**Computed volumes per atom across crystals that contain vanadium**

Table of volumes per atom, calculated with PBEsol in SIESTA, covering 12 crystals that contain vanadium. The mean atomic mass is not a calculated result but follows from the formula.

\begin{tabular}{lrrr}
\hline
crystal & structure & mean atomic mass (u) & volume per atom (Å³) \\
\hline
VWO4 & P2/c & 50 & 10.58 \\
TiVO4 & I-4m2 & 27 & 10.93 \\
V4AsPC2 & P-3m1 & 42 & 11.30 \\
NbVO5 & Pm & 32 & 12.22 \\
VNiPt & C2/c & 102 & 12.68 \\
VMoP2 & Imm2 & 52 & 13.64 \\
VRh2Sn & I4/mmm & 94 & 14.95 \\
TaV & CsCl type & 116 & 15.45 \\
TaV & P4/mmm & 116 & 15.51 \\
NbVW2 & P2/m & 128 & 15.53 \\
V2In & I4/mmm & 72 & 15.73 \\
YNbV5Sn6 & Cmm2 & 88 & 18.72 \\
\hline
\end{tabular}

Range of volume per atom: from 10.58 Å³ for VWO4 up to 18.72 Å³ for YNbV5Sn6. There is a general tendency here for a larger volume per atom to go with a higher mean atomic mass. Against the trend, YNbV5Sn6 has a mean atomic mass of 88 u, lower than the 116 u of TaV (CsCl type), even though its volume per atom of 18.72 Å³ is larger than the 15.45 Å³ of TaV (CsCl type). The volume per atom hardly differs between TaV (P4/mmm) (15.51 Å³) and V2In (15.73 Å³), yet the mean atomic mass does: 116 u against 72 u. Averaged over the 3 crystals that contain oxygen, the volume per atom is 11.24 Å³. The remaining crystals average 14.83 Å³.